## Table of change in volume per atom, distance to the site's neighbours and substitution energy for point defects in crystals that contain sulfur

Here we look at 9 point defects in crystals that contain sulfur. Their change in volume per atom, distance to the site's neighbours and substitution energy were calculated in the unnamed code with PBE+D3(BJ), and the table below shows the results.

```
crystal      crystal structure                                                              defect  change in volume (%)  mean distance to neighbours (Å)  substitution energy (eV)
WMoS2O2                  P-6m2  In-doped, −1% biaxial strain in the (0001) plane, cell of 24 atoms                 -0.90                             2.19                       4.2
Hf4SeS7                   P3m1                                          As-doped, cell of 36 atoms                 -0.80                             2.64                       2.9
Ta2Mo2Te3S5                 Cm                                           P-doped, cell of 24 atoms                 -0.96                             2.45                       2.0
TiReMo2S8                 Pmm2                                           N-doped, cell of 24 atoms                 -0.83                             1.98                       1.8
GeSnS4                  I4_1/a                                          Sb-doped, cell of 60 atoms                  1.03                             2.51                       1.5
WMo3Se3S5                   Pm                                          As-doped, cell of 24 atoms                 -1.24                             2.54                       1.4
Ga3InSe3S                 P3m1                                          Cd-doped, cell of 32 atoms                 -1.42                             2.61                       0.9
Hf2Te2SeS                   Cm                                          Cl-doped, cell of 24 atoms                  0.14                             2.65                       0.2
WS2                        R3m                                          Mo-doped, cell of 48 atoms                 -0.07                             2.41                      -0.2
```

As for the change in volume per atom, the two ends of the range are marked by Sb-doped GeSnS4 with 1.03 % and by Cd-doped Ga3InSe3S with -1.42 %. Knowing the change in volume per atom of a crystal here tells you little about its substitution energy, since the two show no clear connection. Averaged over the 4 crystals that contain molybdenum, the change in volume per atom comes to -0.98 %, compared with -0.22 % for the rest of the table. All defects here are neutral, and their energies refer to atoms exchanged with the pure elements.